Minimum direct gap and effective electron mass across crystals of space group R-3

For 9 crystals of space group R-3 we now have minimum direct gap and effective electron mass, calculated at the LAK level in VASP 6.6.1. They are all in the table. Before these calculations, all structures had been relaxed with r2SCAN.

```
crystal	minimum direct gap (eV)	electron mass (mₑ)
CsAuC2N2	3.660	0.7
AlIn3O6	2.683	0.2
NaAuC2N2	1.969	0.3
LaNbSn2O6	2.843	1.0
Sc3AlO6	4.961	2.6
AlGa3O6	4.666	0.3
LaTaSn2O6	3.150	0.5
MnGeO3	2.402	0.3
Y3AlO6	5.329	2.2
```

There is a general tendency for a larger effective electron mass to come with a larger minimum direct gap. Compare LaNbSn2O6 with AlGa3O6: effective electron mass is 1.0 mₑ and 0.3 mₑ, minimum direct gap is 2.843 eV and 4.666 eV. So LaNbSn2O6 has the larger effective electron mass but the smaller minimum direct gap. The effective electron mass of Sc3AlO6 is largest in the table at 2.6 mₑ, while that of AlIn3O6 is smallest at 0.2 mₑ.